The following 13 crystals of four elements are listed with their elastic constant C44, Young's modulus, mean nearest-neighbour distance and elastic constant C12, as calculated with SevenNet-l3i5 in the program SevenNet 0.13.0.

```
crystal,structure,C44 (GPa),Young's modulus (GPa),mean nearest-neighbour distance (Å),C12 (GPa)
AlInCu3O6,R3m,8.7,52.92,1.9557,128.1
Cd2GeSnO6,R3,68.0,182.39,2.0134,138.7
KLiTa2O6,R3,9.9,63.42,2.0276,90.7
LaFe2RuO6,R3,40.6,112.09,2.0356,127.1
Cr2FeRuN,P4/mmm,18.7,96.29,2.0513,103.7
Ti3NbCN3,P4mm,126.0,379.48,2.1192,228.6
ZnCr4SiC2,P-6m2,44.0,141.06,2.1249,126.5
Y2ScAlN4,I4/mmm,122.1,275.44,2.2464,105.1
AlBBiAs,P3m1,21.0,68.73,2.3019,27.7
Li2NbVS6,R-3,41.8,77.55,2.3852,28.8
AlInSbP,P-4m2,28.5,61.22,2.5761,28.2
Ga2In2SbAs3,R3m,17.5,52.25,2.5841,31.5
CsRbTiCl6,F-43m,5.2,10.76,2.6606,7.6
```

On the whole, the crystals whose mean nearest-neighbour distance is larger are those whose elastic constant C12 is lower. Ti3NbCN3 and KLiTa2O6 go against this tendency. The mean nearest-neighbour distance of Ti3NbCN3 is larger (2.1192 Å against 2.0276 Å), while its elastic constant C12 is higher: 228.6 GPa against 90.7 GPa. The largest mean nearest-neighbour distance in the table belongs to CsRbTiCl6 (2.6606 Å), the smallest to AlInCu3O6 (1.9557 Å). The mean nearest-neighbour distance does not settle the elastic constant C12, as Ti3NbCN3 and ZnCr4SiC2 show. Their mean nearest-neighbour distance is close (2.1192 Å against 2.1249 Å), while their elastic constant C12 is 228.6 GPa against 126.5 GPa.

Not all of these crystals have necessarily been made. Such calculations cannot tell which can be, and some exist only on paper.